The minimum direct gaps of crystals of space group Fm-3m from calculation

We calculated the minimum direct gaps of 18 crystals of space group Fm-3m with SCAN in VASP. The table collects the results. The calculations use structures previously relaxed with PBE. Mean atomic masses are taken from the formulas, not from the calculations.

| crystal | mean atomic mass (u) | minimum direct gap (eV) |
|---|---|---|
| Ba3WS6 | 79 | 0.4 |
| K2NbBiO6 | 48 | 0.4 |
| K2NbVO6 | 32 | 0.8 |
| Ag2SeBr6 | 86 | 1.4 |
| ScPb2BiO6 | 76 | 2.1 |
| K2TaNbO6 | 45 | 2.1 |
| BaTi2PbO6 | 54 | 2.2 |
| K2SeBr6 | 71 | 2.2 |
| Rb2SeBr6 | 81 | 2.3 |
| K2NbSbO6 | 39 | 2.4 |
| Cs2SeBr6 | 92 | 2.4 |
| Rb2TiCl6 | 48 | 2.5 |
| ScPb2SbO6 | 68 | 3.0 |
| NaLaZr2O6 | 44 | 3.1 |
| Sr2TiSnO6 | 44 | 3.5 |
| Ba2ZrHfO6 | 64 | 3.8 |
| Sr2TaAlO6 | 48 | 4.0 |
| BaSrHf2O6 | 68 | 4.1 |

For K2SeBr6 2.2 eV, Rb2SeBr6 2.3 eV, Cs2SeBr6 2.4 eV, where only one element changes down a group, each step increases the minimum direct gap. For these crystals, mean atomic mass and minimum direct gap are not clearly related. The 3 crystals that contain strontium have a mean minimum direct gap of 3.9 eV, the others one of 2.1 eV.